In the table below are the effective electron mass and band gap of 9 crystals that contain oxygen. These values were not taken from elsewhere but calculated by us with BEEF-vdW in VASP. The geometries entering these calculations come from an earlier relaxation with HSE06. The column for mean atomic mass is derived from the formulas alone and required no calculation.

```json
[
  {"crystal": "Ag2HgSiTe2SeO (Cm)", "mean atomic mass (u)": 99.32, "electron mass (mₑ)": 0.125, "band gap (eV)": 0.4},
  {"crystal": "Ag2HgSiSe3O (Cm)", "mean atomic mass (u)": 87.17, "electron mass (mₑ)": 0.141, "band gap (eV)": 0.3},
  {"crystal": "LaBiTeO2 (I4mm)", "mean atomic mass (u)": 101.50, "electron mass (mₑ)": 0.188, "band gap (eV)": 0.9},
  {"crystal": "SiO2 (P6_3/mmc)", "mean atomic mass (u)": 20.03, "electron mass (mₑ)": 0.620, "band gap (eV)": 4.9},
  {"crystal": "Ba3MoO6 (C2/m)", "mean atomic mass (u)": 60.39, "electron mass (mₑ)": 0.873, "band gap (eV)": 2.1},
  {"crystal": "TiO2 (P6_3/mmc)", "mean atomic mass (u)": 26.62, "electron mass (mₑ)": 1.038, "band gap (eV)": 3.4},
  {"crystal": "Ti3SiO8 (P3m1)", "mean atomic mass (u)": 24.97, "electron mass (mₑ)": 1.336, "band gap (eV)": 3.4},
  {"crystal": "TiSiO4 (P6_3mc)", "mean atomic mass (u)": 23.32, "electron mass (mₑ)": 2.913, "band gap (eV)": 4.1},
  {"crystal": "La2MgHfO6 (R-3)", "mean atomic mass (u)": 57.66, "electron mass (mₑ)": 4.598, "band gap (eV)": 4.1}
]
```

In most cases, the crystals whose effective electron mass is larger are also those whose band gap is larger. This tendency does not hold everywhere. Ti3SiO8 has a larger effective electron mass than SiO2 (1.336 mₑ against 0.620 mₑ), yet its band gap of 3.4 eV is smaller than the 4.9 eV of SiO2.